The 10 films with (11-20) faces in this table are compared by mean nearest-neighbour distance and surface energy. The calculations used PET-OMAD-S and were run in UPET.

```
crystal          crystal structure    film  mean nearest-neighbour distance (Å)  surface energy (J/m²)
TiMoN2(11-20)                P-6m2   8.5 Å                               2.0594                  2.783
Ti2PN(11-20)                  R-3m   4.8 Å                               2.1627                  1.868
InN(11-20)                wurtzite   5.4 Å                               2.0893                  1.461
SrPt2Si(11-20)              P6_222  10.3 Å                               2.4952                  1.435
YCoO3(11-20)                  R-3c   8.0 Å                               1.9351                  1.267
Si2Ge3C(11-20)                P3m1   9.3 Å                               2.1716                  0.907
Al3In2P5(11-20)                R3m   8.0 Å                               2.3897                  0.821
Mg2SeS(11-20)                  R3m   6.1 Å                               2.4226                  0.556
InSb(11-20)               wurtzite   9.2 Å                               2.8043                  0.378
Cd2SeS(11-20)                 P3m1   6.4 Å                               2.5044                  0.354
```

Of the crystals listed, InSb(11-20) has the largest mean nearest-neighbour distance, 2.8043 Å, and YCoO3(11-20) has the smallest, 1.9351 Å. Crystals with a higher surface energy tend to have a smaller mean nearest-neighbour distance. Compare Ti2PN(11-20) (surface energy 1.868 J/m², mean nearest-neighbour distance 2.1627 Å) with YCoO3(11-20) (surface energy 1.267 J/m², mean nearest-neighbour distance 1.9351 Å). The surface energy is higher for Ti2PN(11-20), but the mean nearest-neighbour distance is larger, contrary to the tendency.